**Band gap, formation energy, density and mean nearest-neighbour distance of crystals that contain oxygen**

We have now calculated the band gap, formation energy, density and mean nearest-neighbour distance for 10 crystals that contain oxygen, using LAK in VASP, and the results are collected in the table.

| crystal | structure | band gap (eV) | formation energy (eV/atom) | density (g/cm³) | mean nearest-neighbour distance (Å) |
|---|---|---|---|---|---|
| Sr3InO | Pm-3m | 0.0 | -1.461 | 4.476 | 2.851 |
| Sc3InO | Pm-3m | 0.0 | -1.545 | 4.830 | 2.438 |
| SnO2 | fluorite | 1.0 | -1.705 | 7.533 | 2.210 |
| HfSnO4 | R-3m | 3.1 | -2.770 | 9.098 | 2.188 |
| ZrSnPb2O6 | I4mm | 3.0 | -2.281 | 8.218 | 2.162 |
| CoAgO2 | R-3m | 1.2 | -1.051 | 7.570 | 2.113 |
| HfO2 | Pca2_1 | 5.1 | -3.928 | 10.350 | 2.053 |
| ZrHf2NbO8 | P-42m | 0.0 | -3.521 | 8.140 | 2.049 |
| HfTiPb2O6 | Amm2 | 3.2 | -2.810 | 8.846 | 2.032 |
| SiO2 | P6_422 | 6.0 | -3.058 | 2.447 | 1.606 |

On the whole, the band gap goes down as the mean nearest-neighbour distance goes up, although some crystals may not fit the trend. The trend does not hold for HfSnO4 compared with ZrHf2NbO8. With 2.188 Å against 2.049 Å, HfSnO4 has the larger mean nearest-neighbour distance, but its band gap of 3.1 eV is larger than that of ZrHf2NbO8, which is 0.0 eV. Compare HfO2 and ZrHf2NbO8. Their mean nearest-neighbour distance values, 2.053 Å and 2.049 Å, are nearly equal, whereas their band gap values, 5.1 eV and 0.0 eV, are clearly apart.